The table below lists the density, Poisson's ratio, Debye temperature and Young's modulus of 16 crystals that contain rhodium, all of which I calculated with PBEsol in Quantum ESPRESSO.

| crystal | density (g/cm³) | Poisson's ratio | elastic Debye temperature (K) | Young's modulus (GPa) |
|---|---|---|---|---|
| RhIr (P4/mmm) | 17.8 | 0.2477 | 472.42 | 521 |
| TaRh2Ir (P4/mmm) | 16.7 | 0.2514 | 455.98 | 471 |
| AlRh7 (Fm-3m) | 11.5 | 0.2656 | 506.55 | 386 |
| NbNi2Rh (P4/mmm) | 10.2 | 0.2905 | 490.35 | 313 |
| Al4RhIr3 (Im-3m) | 12.3 | 0.2923 | 428.90 | 297 |
| VRh (P4/mmm) | 9.7 | 0.3157 | 473.25 | 287 |
| PdRh (P4/mmm) | 12.4 | 0.3176 | 399.73 | 273 |
| Pt3Rh (Cu3Au type) | 19.6 | 0.3490 | 307.56 | 266 |
| Rh2P (antifluorite) | 9.5 | 0.3330 | 442.94 | 257 |
| ScAlRh2 (P4/mmm) | 7.9 | 0.2971 | 444.89 | 219 |
| NbRhSi (half-Heusler) | 7.4 | 0.3214 | 432.13 | 215 |
| GaRh (P2_13) | 10.4 | 0.3301 | 375.45 | 201 |
| RhPb (P6/mmm) | 12.6 | 0.3019 | 264.95 | 155 |
| Mg4AuRh3 (Im-3m) | 8.3 | 0.2953 | 354.70 | 149 |
| YRh (CsCl type) | 8.2 | 0.3613 | 266.02 | 102 |
| ScRhS (half-Heusler) | 6.0 | 0.3767 | 324.31 | 100 |

Where one crystal has a higher Debye temperature than another, its Young's modulus is usually higher too. The tendency does not hold for ScAlRh2 and Al4RhIr3: with 444.89 K the Debye temperature of ScAlRh2 is higher than the 428.90 K of Al4RhIr3, while the Young's modulus of ScAlRh2, 219 GPa, is lower than that of Al4RhIr3, 297 GPa. NbRhSi and Pt3Rh depart from the tendency as well. Although NbRhSi has the higher Debye temperature of the two (432.13 K versus 307.56 K), its Young's modulus (215 GPa) is lower than that of Pt3Rh (266 GPa). No crystal here exceeds the Debye temperature of AlRh7, which is 506.55 K, and none falls below that of RhPb, which is 264.95 K.